## Crystals that contain tellurium: band gap, formation energy, density and volume per atom from calculations

Let's start with the table. It holds the band gap, formation energy, density and volume per atom of 18 crystals that contain tellurium, all computed with r2SCAN in the unnamed code.

```
crystal       structure  band gap (eV)  formation energy (eV/atom)  density (g/cm³)  volume per atom (Å³)
GeBiSbTe4         I-4m2           0.00                      -0.019              6.6                  32.6
CuPtTeS           I-4m2           0.00                      -0.044              9.5                  18.3
Cu2Pt2TeS3       I4/mmm           0.00                      -0.055              9.2                  16.7
Fe2Te3Se             Pm           0.36                      -0.093              7.9                  20.1
TlAgTe             Pnma           0.90                      -0.262              8.5                  28.5
AlInAg2Te4       P222_1           1.04                      -0.404              5.6                  32.4
NaGa2CuTe4        I-42m           0.22                      -0.450              5.0                  30.5
Ga2CuAgTe2S2         C2           0.77                      -0.457              5.4                  24.2
GaCuTeS              Cc           0.92                      -0.499              5.4                  22.6
Cd2PbTe2Se           Cm           1.19                      -0.514              6.0                  35.5
ZnAl2Te4          P-42m           2.00                      -0.572              4.9                  30.8
Cd5Te2Se3           R3m           0.59                      -0.666              5.6                  31.3
MgPb2TeSe2         Immm           0.55                      -0.793              7.1                  28.2
Zn6TeS5              C2           2.18                      -0.894              4.5                  20.9
GaBiTeO2           I4mm           0.00                      -0.897              8.3                  17.6
KAlTe2           I4/mcm           2.16                      -0.964              4.1                  32.7
ThInTe           P4/nmm           0.00                      -0.966              8.8                  29.8
SrLaAgTeO6        F-43m           0.73                      -1.977              6.5                  14.2
```

If you sort by band gap, the density tends to drop as you go along. It is a tendency, not a strict rule. Not every pair fits. For TlAgTe the band gap is 0.90 eV and for NaGa2CuTe4 it is 0.22 eV, so TlAgTe is ahead there. Its density, however, is higher: 8.5 g/cm³ for TlAgTe, 5.0 g/cm³ for NaGa2CuTe4.